Scope: 12 films with (010) faces. Quantities: minimum direct gap and ionisation energy. All were calculated with r2SCAN in GPAW 26.7.0.

```
crystal          crystal structure             film  minimum direct gap (eV)  ionisation energy (eV)
CaF2(010)                   Pmc2_1            4.2 Å                    6.631                     9.0
ZrGeO4(010)                 P2_1/c            4.7 Å                    3.472                     7.8
GeSe2O6(010)                P2_1/c            7.0 Å                    3.809                     7.7
HfO2(010)                   Pca2_1            5.0 Å                    4.185                     7.5
BaCl2(010)                    Pnma            9.4 Å                    5.760                     7.0
V2O5(010)                     Pmmn           17.5 Å                    1.715                     6.9
ZnCdSeS(010)                Pmc2_1            7.0 Å                    2.210                     6.0
In3SbAsP(010)                   Cm            6.6 Å                    1.078                     5.1
CuAsS(010)                    Pnma            5.6 Å                    1.111                     5.0
ZnAsS(010)                    Pnma            7.4 Å                    0.475                     5.0
SiGe(010)                       Cm  5.9 Å, H-capped                    1.661                     4.8
Al2InBi2As(010)                 Cm            8.9 Å                    1.142                     4.7
```

The ionisation energy ranges from 4.7 eV for Al2InBi2As(010) to 9.0 eV for CaF2(010). The trend is positive. Crystals whose ionisation energy is higher usually show a larger minimum direct gap. Compare ZrGeO4(010) and BaCl2(010). Ionisation energy: 7.8 eV and 7.0 eV. Minimum direct gap: 3.472 eV and 5.760 eV. So ZrGeO4(010) has the higher ionisation energy but the smaller minimum direct gap. For crystals that contain arsenic (4 of them), the average ionisation energy is 5.0 eV. For the others it is 7.1 eV.